**Summary of calculated maximum atomic spin moment and gap between filled and empty levels in point defects in crystals that contain silicon**

This table covers 16 point defects in crystals that contain silicon. The maximum atomic spin moment and gap between filled and empty levels shown for each were computed with HSE06, and the runs were done in VASP 6.6.1. Before these calculations, all structures had been relaxed with PBE.

```
crystal     crystal structure                                                                    defect  max. spin moment of an atom (μB)  gap between filled and empty levels (eV)
Si3Ge4Sn                  R3m                                Ge vacancy (site 6 of 8), cell of 47 atoms                               0.0                                     0.000
Si3N4                   I-43d                                                                  16.7% Al                               0.1                                     0.000
SiGe5N8                   I-4                                                                    10% Bi                               0.2                                     0.426
Si2GeO6                    C2                                                In-doped, cell of 36 atoms                               0.2                                     0.000
Si2SnO6                    C2                                                Al-doped, cell of 36 atoms                               0.2                                     0.392
SiGeO4                    I-4      Ga-doped, +2.25% biaxial strain in the (001) plane, cell of 24 atoms                               0.2                                     0.000
SnSiO4                 C222_1                                                Ga-doped, cell of 24 atoms                               0.2                                     0.647
Si2Ge3SnN8                 Pm                                                Al-doped, cell of 28 atoms                               0.2                                     0.000
SiC7                    P-42m     Si vacancy, +0.8% biaxial strain in the (001) plane, cell of 31 atoms                               0.3                                     0.000
SiO2                    I-42d  Cu interstitial, +1% biaxial strain in the (001) plane, cell of 25 atoms                               0.3                                     0.791
SiGeSn4N8                  Pm                                                                    25% Al                               0.4                                     0.000
Si2GeN4                P2_1/m                                                                   6.25% C                               0.4                                     2.054
Si5GeN8                   I-4                                Si vacancy (site 2 of 2), cell of 27 atoms                               0.5                                     1.405
HfSi3O8                  P2/m                                                                   12.5% N                               0.5                                     1.000
Si3Ge3N8                   Pm                                Ge vacancy (site 3 of 3), cell of 27 atoms                               0.6                                     1.032
TiSiO4                 I4_1md                                                                     25% V                               1.0                                     2.950
```

The gap between filled and empty levels and the maximum atomic spin moment tend to move in the same direction here, so crystals with a larger gap between filled and empty levels generally have a larger maximum atomic spin moment. Compare Ga-doped SnSiO4 and SiGeSn4N8 with 25% Al. The gap between filled and empty levels is larger for Ga-doped SnSiO4 (0.647 eV against 0.000 eV), but the maximum atomic spin moment of Ga-doped SnSiO4 is smaller (0.2 μB against 0.4 μB), contrary to the trend.